For 10 silicon vacancies in crystals that contain oxygen, the table gives maximum atomic spin moment and maximum gap near the Fermi level. The values come from PBEsol calculations that I run in VASP.

| crystal | crystal structure | defect | max. spin moment of an atom (μB) | max. gap near the Fermi level (eV) |
|---|---|---|---|---|
| HfSi2GeO8 | I-4 | Si vacancy (site 1 of 2), cell of 23 atoms | 0.573 | 2.744 |
| TiSiO4 | F-43m | Si vacancy, cell of 23 atoms | 0.703 | 3.572 |
| Y2SiGeO7 | Cm | Si vacancy, cell of 54 atoms | 0.945 | 3.078 |
| NbInSi2O8 | I-4m2 | Si vacancy (site 2 of 2), cell of 35 atoms | 0.617 | 2.624 |
| SiO2 | I4_1/amd | Si vacancy, cell of 29 atoms | 0.401 | 5.572 |
| Si2CO6 | C2 | Si vacancy, cell of 35 atoms | 0.743 | 4.879 |
| MgSiO3 | Pnma | Si vacancy, cell of 39 atoms | 0.395 | 5.604 |
| LuScSi2O7 | C2 | Si vacancy, cell of 32 atoms | 0.828 | 3.913 |
| ZrHfSi2O8 | I-4m2 | Si vacancy (site 2 of 2), cell of 47 atoms | 0.699 | 4.041 |
| SnSiO4 | Cmmm | Si vacancy, +0.8% biaxial strain in the (001) plane, cell of 23 atoms | 0.490 | 2.108 |

The Si vacancy in MgSiO3 has the largest maximum gap near the Fermi level in the table, 5.604 eV, and the Si vacancy in SnSiO4 the smallest, 2.108 eV. The maximum atomic spin moment tells you little about the maximum gap near the Fermi level here. The two show no clear link in this table.